This table gives calculated formation energy, density and effective electron mass for 17 crystals that contain arsenic. The calculations used r2SCAN and were run in VASP. Mean atomic masses were taken from the formulas rather than calculated.

```
crystal              formation energy (eV/atom)  density (g/cm³)  electron mass (mₑ)  mean atomic mass (u)
V4Fe4Bi3As (P-43m)                       0.1928            9.657                 0.7                  94.1
In7As2P5 (C2)                           -0.3749            4.962                 0.1                  79.2
Al2In4SbAs3P2 (P1)                      -0.4191            4.817                 0.1                  76.8
AlGaInAs3 (P3m1)                        -0.4655            4.899                 0.1                  72.7
Ga2InAs2P (Imm2)                        -0.4352            5.095                 0.1                  72.5
Al6Sb5As (Cm)                           -0.2997            4.126                 0.2                  70.5
Al3Ga3In2As8 (C2)                       -0.4839            4.807                 0.1                  69.9
AlGa2In3As2P4 (Cm)                      -0.4411            4.578                 0.1                  65.4
Mg2SiSnAs4 (I-4)                        -0.4199            4.038                 0.1                  61.9
CsRbAgAsCl6 (F-43m)                     -1.3941            3.656                 0.3                  61.4
Mg2SiGeAs4 (I-4)                        -0.3958            3.884                 0.5                  56.1
Al6SbAs5 (P3m1)                         -0.5439            3.809                 0.3                  54.9
Al2GaAs2P (P3m1)                        -0.6026            3.830                 0.3                  50.8
Zr2As3S12N (Pm)                         -0.4427            2.947                 0.8                  44.8
Al5GaAs3P3 (P3m1)                       -0.6500            3.343                 0.4                  43.5
Li6BiAs (P4/mmm)                        -0.6812            4.071                 0.3                  40.7
Li6AsPO8 (P23)                          -2.2691            2.911                 0.7                  17.2
```

As a rule, a higher density comes with a higher mean atomic mass here, with some exceptions. Compare Li6BiAs and CsRbAgAsCl6. The density is 4.071 g/cm³ for Li6BiAs and 3.656 g/cm³ for CsRbAgAsCl6, so Li6BiAs has the higher density. Still, its mean atomic mass of 40.7 u is lower than the 61.4 u of CsRbAgAsCl6. Why is CsRbAgAsCl6 less dense than Li6BiAs when its atoms are heavier? Each atom in CsRbAgAsCl6 occupies 27.9 Å³, against 16.6 Å³ in Li6BiAs, and that outweighs the extra mass. Of all entries, V4Fe4Bi3As has the highest density (9.657 g/cm³) and Li6AsPO8 the lowest density (2.911 g/cm³).